### Calculated minimum direct gaps for crystals with the rock-salt structure that contain chlorine

ABINIT 10.8.3 calculations at the G0W0@PBE level provide the minimum direct gaps listed here for 6 crystals with the rock-salt structure that contain chlorine. The crystal structures had been relaxed with r2SCAN before these calculations. Unlike the other columns, the mean atomic mass comes directly from the formula.

```
crystal,minimum direct gap (eV),mean atomic mass (u)
KCl,8.118,37
CsCl,7.558,84
LiCl,9.115,21
TlCl,3.961,120
NaCl,8.133,29
RbCl,7.828,60
```

Of all entries, LiCl has the largest minimum direct gap, at 9.115 eV, and TlCl the smallest, at 3.961 eV. Ranked by minimum direct gap, the crystals fall in precisely the reverse order of their ranking by mean atomic mass.